**Table of distance to the site's neighbours, substitution energy and change in volume per atom for gallium-doped crystals**

The values in the following table are the distance to the site's neighbours, substitution energy and change in volume per atom of 7 gallium-doped crystals. I obtained them from PBEsol calculations carried out in Quantum ESPRESSO 7.5.

| crystal | crystal structure | defect | mean distance to neighbours (Å) | substitution energy (eV) | change in volume (%) |
|---|---|---|---|---|---|
| TiS2 | I4_1/amd | Ga-doped, cell of 24 atoms | 2.4512 | 3.6 | 0.891 |
| SnSe | rock salt | Ga-doped, cell of 32 atoms | 2.9419 | 0.3 | -1.262 |
| MgZnO2 | R-3m | Ga-doped, cell of 28 atoms | 2.0808 | 1.2 | 1.792 |
| CaGeN2 | I-42d | Ga-doped, cell of 32 atoms | 1.9396 | 1.4 | -0.139 |
| ZrHfSi2O8 | I-4m2 | Ga-doped, cell of 36 atoms | 1.7972 | 6.1 | 1.921 |
| SrTiO3 | cubic perovskite | Ga-doped, cell of 35 atoms | 1.9670 | 5.7 | 0.106 |
| MnMoO4 | P2/c | Ga-doped, cell of 24 atoms | 2.0089 | -0.1 | -1.711 |

- I see a general tendency for the change in volume per atom to be larger in crystals whose substitution energy is higher.
- The tendency does not hold for Ga-doped SrTiO3 and Ga-doped MgZnO2: with 5.7 eV the substitution energy of Ga-doped SrTiO3 is higher than the 1.2 eV of Ga-doped MgZnO2, while the change in volume per atom of Ga-doped SrTiO3, 0.106 %, is smaller than that of Ga-doped MgZnO2, 1.792 %.
- The change in volume per atom ranges from -1.711 % for Ga-doped MnMoO4 to 1.921 % for Ga-doped ZrHfSi2O8.

The defect energies are for neutral defects, with atoms exchanged with the pure elements.